Calculated mean nearest-neighbour distance and formation energy for crystals of space group C2/m

The table below holds mean nearest-neighbour distance and formation energy for 7 crystals of space group C2/m. All values were calculated with PBEsol using GPAW.

| crystal | mean nearest-neighbour distance (Å) | formation energy (eV/atom) |
|---|---|---|
| Li8AlGaIn4As2 | 2.71 | -0.310 |
| NbMo2Se4 | 2.54 | -0.579 |
| Al3Cu4 | 2.53 | -0.160 |
| YSc3In2P2N4 | 2.28 | -0.943 |
| Sb4N3F3 | 2.18 | -0.580 |
| Sr2ZnTeO6 | 2.06 | -2.111 |
| La2Ta2O9 | 2.01 | -2.858 |

Where the formation energy is higher, the mean nearest-neighbour distance is mostly larger too. Al3Cu4 and Li8AlGaIn4As2 go against the trend. Formation energy: -0.160 eV/atom and -0.310 eV/atom. Mean nearest-neighbour distance: 2.53 Å and 2.71 Å, so the mean nearest-neighbour distance of Al3Cu4 is smaller. Whether every crystal listed here can be synthesized is not settled by calculations of this kind, and some are known only on paper.